# Maximum zone-centre phonon frequency without LO shift, maximum atomic spin moment and degree of spin polarisation near the Fermi level of crystals that contain iron

This table gathers calculated values of maximum zone-centre phonon frequency without LO shift, maximum atomic spin moment and degree of spin polarisation near the Fermi level for 10 crystals that contain iron. The calculations used LDA and were run in VASP.

| crystal | structure | max. phonon at Γ, no LO shift (cm⁻¹) | max. spin moment of an atom (μB) | degree of spin polarisation (%) |
|---|---|---|---|---|
| FePd | CsCl type | 180.3 | 2.88 | 85 |
| FePt | P4/mmm | 240.2 | 2.66 | 13 |
| FeNi2Pt | Pmmm | 260.4 | 2.65 | 41 |
| FeCoNiPt | P4mm | 269.9 | 2.54 | 64 |
| TiFeCoRe | P4mm | 285.8 | 1.22 | 27 |
| FeNi3 | Cu3Au type | 293.6 | 2.71 | 62 |
| FeCoRuSi | F-43m | 322.1 | 2.63 | 47 |
| Fe4Co3Pd | Im-3m | 333.7 | 2.62 | 75 |
| FeCo2Si | Heusler | 335.3 | 2.47 | 66 |
| AlFe2Mo | Heusler | 361.5 | 0.39 | 65 |

The maximum zone-centre phonon frequency without LO shift and the maximum atomic spin moment broadly move in opposite directions: where the maximum zone-centre phonon frequency without LO shift is higher, the maximum atomic spin moment is mostly smaller. Compare Fe4Co3Pd and TiFeCoRe: the maximum zone-centre phonon frequency without LO shift is higher for Fe4Co3Pd (333.7 cm⁻¹ against 285.8 cm⁻¹), while the maximum atomic spin moment of Fe4Co3Pd is larger (2.62 μB against 1.22 μB). The maximum zone-centre phonon frequency without LO shift ranges from 180.3 cm⁻¹ for FePd to 361.5 cm⁻¹ for AlFe2Mo.